Each row of the table is one of 12 crystals that contain sulfur. The columns hold minimum direct gap and mean nearest-neighbour distance, and these were computed in VASP with r2SCAN. We should keep one limit in mind. These calculations cannot tell us whether every crystal here can actually be made, and some exist only on paper.

| crystal | structure | minimum direct gap (eV) | mean nearest-neighbour distance (Å) |
|---|---|---|---|
| CsCuMoS4 | F-43m | 1.698 | 2.4783 |
| MgCdHgS3 | P3m1 | 1.138 | 2.5009 |
| Cr4Se3S3 | R3 | 0.388 | 2.4374 |
| Lu2S3 | Pnma | 1.019 | 2.7147 |
| Na6SeS2 | I4/mmm | 2.914 | 2.8414 |
| Pb5Te4S | I4/mmm | 0.667 | 3.1308 |
| InAgS2 | R-3m | 0.415 | 2.6818 |
| Li2S3 | Cmc2_1 | 2.345 | 2.2512 |
| MgGeSnS3 | P3m1 | 0.623 | 2.7034 |
| InAgS2 | I-42d | 0.809 | 2.5000 |
| Pb5TeSe2S2 | I-4m2 | 0.758 | 2.9181 |
| TlS | I4/mcm | 1.320 | 2.8255 |

Na6SeS2 has the largest minimum direct gap in the table, 2.914 eV. At the other end, Cr4Se3S3 has the smallest minimum direct gap, 0.388 eV. Knowing the mean nearest-neighbour distance of a crystal here tells us little about its minimum direct gap. The two are not clearly related. Na6SeS2 and TlS have nearly the same mean nearest-neighbour distance, 2.8414 Å and 2.8255 Å. Their values of minimum direct gap, however, differ clearly: 2.914 eV against 1.320 eV.